**Computed density and volume per atom of crystals of three elements**

We consider 8 crystals of three elements. Their density and volume per atom were computed in VASP 6.6.1 at the PBEsol level and are listed below.

| crystal | density (g/cm³) | volume per atom (Å³) |
|---|---|---|
| MgSiN2 (Pna2_1) | 3.1 | 10.66 |
| AgSbO3 (cubic perovskite) | 7.5 | 12.23 |
| CdPbO3 (cubic perovskite) | 8.4 | 14.59 |
| AlGaCu (Fmmm) | 6.0 | 14.67 |
| Mn2NiS4 (spinel) | 4.7 | 14.88 |
| TiAlMo (half-Heusler) | 5.1 | 18.38 |
| Cd3HgS4 (Pm-3m) | 6.9 | 19.92 |
| MgPbSe2 (P4/mmm) | 6.5 | 25.01 |

The volume per atom spans a range from 10.66 Å³ for MgSiN2 to 25.01 Å³ for MgPbSe2. The table gives no sign of a clear link between the volume per atom and the density.

Density is the mean atomic mass divided by the volume per atom. With mass in u and volume in Å³, the quotient is multiplied by 1.6605 to give g/cm³. Take CdPbO3, with a volume per atom of 14.59 Å³, and Mn2NiS4, with 14.88 Å³. The two are close. The density, at 8.4 g/cm³ and 4.7 g/cm³, is not.